Calculated maximum atomic spin moment and gap between filled and empty levels of point defects in crystals that contain silicon

The table below lists the maximum atomic spin moment and gap between filled and empty levels of 12 point defects in crystals that contain silicon, all calculated with rSCAN in VASP. Structural relaxation was carried out earlier with PBEsol and not repeated for these calculations.

| crystal | crystal structure | defect | max. spin moment of an atom (μB) | gap between filled and empty levels (eV) |
|---|---|---|---|---|
| Li2TiSiO5 | P4/nmm | Li-on-Ti antisite, cell of 36 atoms | 1.11 | 0.126 |
| Li2MnSiO4 | I-42m | O vacancy (site 2 of 2), cell of 31 atoms | 4.45 | 2.306 |
| SiGeO4 | Cmmm | Ge vacancy, +2% biaxial strain in the (001) plane, cell of 23 atoms | 0.53 | 0.000 |
| Si3N4 | Fd-3m | 3.12% C | 0.28 | 0.000 |
| SiGeSnN4 | Pm | Ge vacancy (site 1 of 2), cell of 27 atoms | 0.65 | 0.121 |
| Si3Bi2O9 | P6_3/m | Pb-doped, cell of 28 atoms | 0.23 | 0.040 |
| Si2GeN4 | Imma | Ge vacancy, cell of 27 atoms | 0.45 | 0.000 |
| SnSiO4 | Cmmm | Si vacancy, +0.8% biaxial strain in the (001) plane, cell of 23 atoms | 0.55 | 0.000 |
| HfSiC2 | P3m1 | La-doped, cell of 48 atoms | 0.38 | 0.703 |
| SiC | wurtzite | C interstitial, cell of 37 atoms | 0.37 | 0.358 |
| Mg2SiSnO6 | R3 | Mg-on-Sn antisite, cell of 40 atoms | 0.22 | 0.000 |
| SiGe2SnO8 | C2 | Sb-doped, cell of 24 atoms | 0.23 | 0.617 |

Sorting the crystals by gap between filled and empty levels does not bring any clear order to the maximum atomic spin moment.